Density, bulk modulus and shear modulus of crystals that contain nitrogen

The following table contains calculated values of the density, bulk modulus and shear modulus for 10 crystals that contain nitrogen. The calculations were carried out in MACE 0.3.16 with MACE-MPA-0.

```
crystal,structure,density (g/cm³),bulk modulus (GPa),shear modulus (GPa)
W2MoN3,R32,14.21,460.39,215.5
Ta5NbC2N,P1,13.78,277.19,105.8
ZrHfNbN3,Imm2,9.60,270.41,98.7
ZrNb2CrN4,Cm,7.33,261.90,104.0
Zr2HfVN4,P4mm,8.48,248.97,116.6
Y2ScInN4,Cm,6.03,154.87,99.7
TiZnN2,I-42d,4.76,150.07,55.5
Sc2Al3InN6,P1,4.06,146.00,63.9
MgGeN2,R3m,4.15,123.06,64.1
Sc2N,I4_1/amd,3.63,113.27,78.6
```

Crystals with a higher bulk modulus mostly have a higher density as well. An exception is found in ZrNb2CrN4 and Zr2HfVN4: ZrNb2CrN4 has the higher bulk modulus of the two (261.90 GPa against 248.97 GPa), yet its density is lower than that of Zr2HfVN4 (7.33 g/cm³ against 8.48 g/cm³).